**Results for crystals that contain sulfur: volume per atom and minimum direct gap**

This table lists the volume per atom and minimum direct gap of 11 crystals that contain sulfur, calculated with SCAN in GPAW 26.7.0. The mean atomic mass isn't a calculated result. It follows directly from the formula.

| crystal | structure | mean atomic mass (u) | volume per atom (Å³) | minimum direct gap (eV) |
|---|---|---|---|---|
| CdZnS2 | P3m1 | 60 | 22.1 | 1.8 |
| ScAgTeS | Pmm2 | 78 | 23.3 | 0.7 |
| PbS | rock salt | 120 | 26.4 | 0.6 |
| LiScS2 | R-3m | 29 | 17.9 | 2.9 |
| Si2Sn2SO7 | Cm | 36 | 12.8 | 1.6 |
| CdS | zinc blende | 72 | 25.1 | 1.5 |
| Li2S | antifluorite | 15 | 15.4 | 4.9 |
| Zr2Si2SO7 | Cm | 32 | 12.3 | 3.6 |
| AgGaS2 | I-42d | 60 | 21.6 | 1.4 |
| Au2GeS3 | Cc | 94 | 22.6 | 0.8 |
| SrS | rock salt | 60 | 27.5 | 3.4 |

- There is a general tendency here: the minimum direct gap is mostly smaller where the mean atomic mass is higher.
- SrS and Si2Sn2SO7 go against the trend. With 60 u against 36 u, SrS has the higher mean atomic mass, yet its minimum direct gap of 3.4 eV is larger than the 1.6 eV of Si2Sn2SO7.
- Among these, Li2S has the largest minimum direct gap (4.9 eV) and PbS has the smallest minimum direct gap (0.6 eV).